# Computed mean nearest-neighbour distance and surface energy for films with (11-20) faces

The mean nearest-neighbour distance and surface energy shown here for 13 films with (11-20) faces come from SevenNet-l3i5 calculations run in SevenNet.

| crystal | crystal structure | film | mean nearest-neighbour distance (Å) | surface energy (J/m²) |
|---|---|---|---|---|
| PtRu(11-20) | WC type | 5.5 Å | 2.613 | 1.82 |
| Al3CoCu(11-20) | P3m1 | 4.0 Å | 2.417 | 1.55 |
| CoNiSi4(11-20) | R-3m | 3.8 Å | 2.269 | 1.51 |
| VGaC2(11-20) | P3m1 | 5.1 Å | 1.879 | 1.45 |
| Ti2O(11-20) | CdI2 type | 8.9 Å | 2.056 | 1.40 |
| ThAl2(11-20) | P6/mmm | 11.0 Å | 2.791 | 1.17 |
| LiTaO3(11-20) | R3c | 5.2 Å | 1.882 | 0.92 |
| Li2ZnSi3(11-20) | P3m1 | 4.1 Å | 2.439 | 0.59 |
| CaClF(11-20) | P6_3/mmc | 5.9 Å | 2.387 | 0.54 |
| KNaF2(11-20) | R-3m | 5.2 Å | 2.381 | 0.46 |
| CoSe(11-20) | NiAs type | 8.9 Å | 2.354 | 0.40 |
| KYF4(11-20) | R-3m | 8.1 Å | 2.271 | 0.38 |
| NiS(11-20) | R3m | 9.4 Å | 2.205 | 0.33 |

The mean nearest-neighbour distance ranges from 1.879 Å for VGaC2(11-20) up to 2.791 Å for ThAl2(11-20). Knowing the mean nearest-neighbour distance of a crystal here doesn't tell you much about its surface energy. Al3CoCu(11-20) and KNaF2(11-20) have nearly the same mean nearest-neighbour distance (2.417 Å and 2.381 Å), but clearly different values of surface energy: 1.55 J/m² and 0.46 J/m².